# Calculated electron affinity and minimum direct gap of films that contain antimony

Below are 7 films that contain antimony with their electron affinity and minimum direct gap, as calculated using the unnamed code with HSEsol. Structures used here had been relaxed beforehand with PBEsol.

```
crystal            crystal structure                   film  electron affinity (eV)  minimum direct gap (eV)
Ga4Sb2AsP(11-20)                   –  8 Å, P at the surface                   3.858                      1.5
Al3InSb3As(11-20)                R3m                  4.3 Å                   3.263                      1.6
Ga4Sb2AsN(11-20)                   –  8 Å, N at the surface                   4.293                      0.6
K5Ba2Sb3(100)                 I4/mmm                 11.6 Å                   2.009                      0.8
Al4SbAsP2(11-20)                 R3m                  8.0 Å                   4.179                      1.8
AlInSbAs(11-20)                 P3m1                 13.0 Å                   3.933                      1.4
GaIn2Sb2As(100)                 Imm2                  8.8 Å                   3.657                      1.4
```

Across these crystals, electron affinity shows no clear dependence on minimum direct gap. The largest minimum direct gap in the table belongs to Al4SbAsP2(11-20) (1.8 eV), the smallest to Ga4Sb2AsN(11-20) (0.6 eV). Splitting the table, the 3 crystals that contain aluminium average 1.6 eV in minimum direct gap, while the remaining ones average 1.1 eV.